This table holds elastic constant C44 and Poisson's ratio of 11 crystals that contain zinc. None of it is measured. I calculated everything with PBEsol in Quantum ESPRESSO 7.5.

| crystal | C44 (GPa) | Poisson's ratio |
|---|---|---|
| ZnCdHgS3 (P3m1) | 17.5 | 0.361 |
| Zn2CdHgSe4 (R3m) | 16.9 | 0.349 |
| ZnCdSe2 (P3m1) | 16.8 | 0.344 |
| MgZnHgTe3 (P3m1) | 12.2 | 0.343 |
| MgZnSe2 (R3m) | 15.9 | 0.340 |
| Zn2CdSe3 (P3m1) | 19.4 | 0.333 |
| ZnMoN2 (P6_3/mmc) | 61.2 | 0.319 |
| ZnCO3 (R-3c) | 42.6 | 0.317 |
| Zn2SeS (P-4m2) | 43.1 | 0.311 |
| Ca2ZnN2 (I4/mmm) | 28.7 | 0.269 |
| ZnGeP2 (I-42d) | 66.3 | 0.245 |

The elastic constant C44 is highest for ZnGeP2, with 66.3 GPa, and lowest for MgZnHgTe3, with 12.2 GPa. The elastic constant C44 and the Poisson's ratio tend to move in opposite directions here. Compare ZnCdHgS3 and MgZnHgTe3. The elastic constant C44 of ZnCdHgS3 is higher (17.5 GPa against 12.2 GPa), but its Poisson's ratio, 0.361, is higher than that of MgZnHgTe3, 0.343.